I used VASP 6.6.1 with r2SCAN to calculate the density of states near the Fermi level and lattice parameter a of 9 crystals of space group P3m1 that contain nitrogen. The table collects the results. No calculation was needed for the mean atomic mass, since the formula fixes it.

```
crystal    mean atomic mass (u)  DOS within 0.2 eV of the Fermi level (states/eV per atom)  a (Å)
TiRuCN                    43.74                                                       0.55   2.91
VWCN                      65.20                                                       0.54   2.95
V4CN3                     32.23                                                       0.69   3.04
ZrHfAlN3                  56.45                                                       0.15   3.10
TiNbRuN3                  47.31                                                       0.32   3.11
HfTiNbN3                  60.21                                                       0.37   3.11
ZrTi2CN2                  37.83                                                       0.37   3.12
AlB3As2N2                 29.66                                                       0.02   3.14
Ga2AsN                    57.09                                                       0.10   3.59
```

The density of states near the Fermi level of V4CN3, 0.69 states/eV per atom, is the highest in the table, and that of AlB3As2N2, 0.02 states/eV per atom, is the lowest. In most pairs of crystals, the one with the higher density of states near the Fermi level has the smaller lattice parameter a. I note ZrTi2CN2 and ZrHfAlN3 as one departure from the rule. The density of states near the Fermi level of ZrTi2CN2 (0.37 states/eV per atom) is higher than that of ZrHfAlN3 (0.15 states/eV per atom), and still its lattice parameter a, 3.12 Å, is larger than 3.10 Å. Averaged over the 4 crystals that contain carbon, the density of states near the Fermi level is 0.54 states/eV per atom. For the rest it is 0.19 states/eV per atom.